For 11 crystals of space group Pm that contain arsenic, the mean nearest-neighbour distance, Young's modulus and Debye temperature below were calculated with MACE-MPA-0 in MACE.

| crystal | mean nearest-neighbour distance (Å) | Young's modulus (GPa) | elastic Debye temperature (K) |
|---|---|---|---|
| Sc2GaAsN4 | 1.9575 | 83.7 | 373.1 |
| Al6As4PN | 2.2780 | 89.8 | 383.8 |
| AlBSbAs | 2.2838 | 76.2 | 300.7 |
| Ga6As4PN | 2.2971 | 87.5 | 312.4 |
| Al2In2AsP3 | 2.4510 | 87.5 | 337.7 |
| In6As4PN | 2.4935 | 62.4 | 233.3 |
| Al2Ga2SbAs3 | 2.5017 | 78.5 | 295.3 |
| Ta2Nb2AsP3 | 2.5276 | 294.1 | 464.7 |
| GaIn5As4P2 | 2.5812 | 63.7 | 241.8 |
| GaIn5SbAs4P | 2.6281 | 55.5 | 218.1 |
| GaIn5Sb2As4 | 2.6478 | 51.5 | 203.5 |

Where the Young's modulus is higher, the Debye temperature is mostly higher as well. Compare Ga6As4PN and Sc2GaAsN4: the Young's modulus is 87.5 GPa against 83.7 GPa, the Debye temperature 312.4 K against 373.1 K, so Ga6As4PN combines a higher Young's modulus with a Debye temperature that is lower. The Debye temperature averages 246.9 K over the 5 crystals that contain indium and 355.0 K over all others.